### Maximum zone-centre phonon frequency without LO shift and Poisson's ratio calculated for crystals that contain silver

The following table gives the maximum zone-centre phonon frequency without LO shift and Poisson's ratio of 12 crystals that contain silver, as calculated in SevenNet 0.13.0 with SevenNet-0.

| crystal | structure | max. phonon at Γ, no LO shift (cm⁻¹) | Poisson's ratio |
|---|---|---|---|
| InAg2Au | P3m1 | 146 | 0.44 |
| CuAg2Sn | Pm | 162 | 0.43 |
| CuAg2Sn | P3m1 | 169 | 0.43 |
| TiAg3 | Cu3Au type | 206 | 0.39 |
| Mg2Ag | I4/mmm | 233 | 0.37 |
| NiCu5AgPt | Pmm2 | 235 | 0.37 |
| NiCu7Ag2Pt2 | Pmmm | 237 | 0.37 |
| Ag2HgGeSe4 | I-42m | 241 | 0.41 |
| Al5CuAg | P-6m2 | 312 | 0.39 |
| AlCuAg | P3m1 | 321 | 0.41 |
| Ag3AsO3 | R3c | 624 | 0.37 |
| Li2Ta3NbAg2O12 | R3 | 890 | 0.31 |

The maximum zone-centre phonon frequency without LO shift ranges from 146 cm⁻¹ for InAg2Au to 890 cm⁻¹ for Li2Ta3NbAg2O12. The Poisson's ratio and the maximum zone-centre phonon frequency without LO shift mostly move in opposite directions. A crystal with a higher Poisson's ratio usually has a lower maximum zone-centre phonon frequency without LO shift. One exception: AlCuAg has a higher Poisson's ratio than Mg2Ag (0.41 against 0.37), while the maximum zone-centre phonon frequency without LO shift of AlCuAg is higher (321 cm⁻¹ against 233 cm⁻¹). Al5CuAg and NiCu5AgPt likewise go against the tendency. With a Poisson's ratio of 0.39, Al5CuAg is above NiCu5AgPt at 0.37. Even so, the maximum zone-centre phonon frequency without LO shift of Al5CuAg is higher: 312 cm⁻¹ against 235 cm⁻¹.